# Computed density, volume per atom and formation energy of crystals of four elements

The density, volume per atom and formation energy shown here for 12 crystals of four elements come from optB88-vdW calculations run in VASP. The mean atomic mass is not a calculated result but follows from the formula.

| crystal | mean atomic mass (u) | density (g/cm³) | volume per atom (Å³) | formation energy (eV/atom) |
|---|---|---|---|---|
| GeBi2Te2Se2 (Pmm2) | 129.10 | 6.59 | 32.518 | -0.14 |
| GeSb2Te2Se2 (Pmm2) | 104.18 | 5.62 | 30.773 | -0.08 |
| ZnBiAsSe (R3m) | 107.06 | 5.94 | 29.942 | -0.24 |
| Al2CuAgTe4 (I-42m) | 91.97 | 5.17 | 29.540 | -0.35 |
| GeBiSbSe4 (I-4m2) | 102.75 | 6.21 | 27.471 | -0.22 |
| ZnInAsSe (R3m) | 83.52 | 5.20 | 26.679 | -0.42 |
| AlGaSbAs (I2_12_12_1) | 73.35 | 4.58 | 26.597 | -0.31 |
| InCuBrCl (Amm2) | 73.43 | 4.77 | 25.553 | -0.66 |
| AlSiPbH (P3m1) | 65.82 | 5.72 | 19.092 | 0.19 |
| AlBAsN (Amm2) | 31.68 | 3.18 | 16.531 | -0.63 |
| MnInFeCo (F-43m) | 71.13 | 8.77 | 13.468 | 0.21 |
| Hf3Ti2NbN6 (Amm2) | 67.35 | 10.16 | 11.005 | -1.81 |

The table shows a tendency for a higher mean atomic mass to go along with a larger volume per atom. Against the tendency, MnInFeCo has a higher mean atomic mass than AlSiPbH (71.13 u against 65.82 u) and still a volume per atom that is smaller, 13.468 Å³ against 19.092 Å³. Similarly, the mean atomic mass of Hf3Ti2NbN6 (67.35 u) is higher than that of AlBAsN (31.68 u), and yet the volume per atom of Hf3Ti2NbN6, 11.005 Å³, is smaller than the 16.531 Å³ of AlBAsN. Of all entries, GeBi2Te2Se2 has the largest volume per atom, at 32.518 Å³, and Hf3Ti2NbN6 the smallest, at 11.005 Å³. Averaged over the 5 crystals that contain selenium, the volume per atom is 29.477 Å³. For the rest it is 20.255 Å³.